Below are 6 single layers that contain sulfur with their density of states near the Fermi level, electron affinity and ionisation energy, all computed at the PBE+D3(BJ) level using GPAW.

```json
[
  {"crystal": "ReSeS", "DOS within 0.2 eV of the Fermi level (states/eV per atom)": 0.57, "electron affinity (eV)": 3.943, "ionisation energy (eV)": 5.3},
  {"crystal": "WS2", "DOS within 0.2 eV of the Fermi level (states/eV per atom)": 0.21, "electron affinity (eV)": 3.763, "ionisation energy (eV)": 5.7},
  {"crystal": "TiSnS4", "DOS within 0.2 eV of the Fermi level (states/eV per atom)": 0.12, "electron affinity (eV)": 6.302, "ionisation energy (eV)": 6.3},
  {"crystal": "ZrSnSe3S", "DOS within 0.2 eV of the Fermi level (states/eV per atom)": 0.18, "electron affinity (eV)": 5.190, "ionisation energy (eV)": 6.0},
  {"crystal": "HfTeS", "DOS within 0.2 eV of the Fermi level (states/eV per atom)": 0.23, "electron affinity (eV)": 5.175, "ionisation energy (eV)": 5.2},
  {"crystal": "TiSeS", "DOS within 0.2 eV of the Fermi level (states/eV per atom)": 0.26, "electron affinity (eV)": 5.684, "ionisation energy (eV)": 6.2}
]
```

Of all entries, TiSnS4 has the highest ionisation energy, at 6.3 eV, and HfTeS the lowest, at 5.2 eV. On the whole, entries whose ionisation energy is higher also show a larger electron affinity. WS2 runs against this trend: its ionisation energy is higher than that of HfTeS (5.7 eV against 5.2 eV), yet its electron affinity, at 3.763 eV, is smaller than the 5.175 eV of HfTeS.